## Table of shear modulus, volume per atom and density for crystals of three elements

The 11 crystals of three elements in this table are compared by shear modulus, volume per atom and density. The calculations used PET-OMat-S+D3(BJ) and were run in UPET 0.3.1. The mean atomic masses are determined by the formulas, not by the calculations.

| crystal | shear modulus (GPa) | mean atomic mass (u) | volume per atom (Å³) | density (g/cm³) |
|---|---|---|---|---|
| ZrPtSe4 (P2/m) | 18.6 | 100.4 | 22.6 | 7.38 |
| ZnSnN2 (F-43m) | 61.7 | 53.0 | 13.7 | 6.42 |
| MnHg2S3 (I-4m2) | 11.7 | 92.0 | 24.2 | 6.32 |
| ZrZnI6 (R3) | 8.1 | 114.8 | 36.4 | 5.23 |
| InAgBr4 (P2_1/c) | 8.5 | 90.4 | 28.8 | 5.21 |
| CdAsP (I2_12_12_1) | 22.8 | 72.8 | 23.2 | 5.20 |
| Zr2PtS6 (P-31m) | 15.2 | 63.3 | 20.9 | 5.03 |
| Si2N2O (Cmc2_1) | 89.8 | 20.0 | 11.9 | 2.80 |
| Mg2ZnCl6 (C2/m) | 14.7 | 36.3 | 21.8 | 2.77 |
| MgSiP2 (I-42d) | 32.5 | 28.6 | 20.4 | 2.33 |
| K3Na2Cl5 (Immm) | 11.4 | 34.1 | 27.1 | 2.08 |

There is a general tendency for the shear modulus to be lower where the volume per atom is larger. The tendency does not hold for CdAsP and Zr2PtS6. The volume per atom of CdAsP, 23.2 Å³, is larger than that of Zr2PtS6, 20.9 Å³, but its shear modulus, 22.8 GPa, is higher than the 15.2 GPa of Zr2PtS6.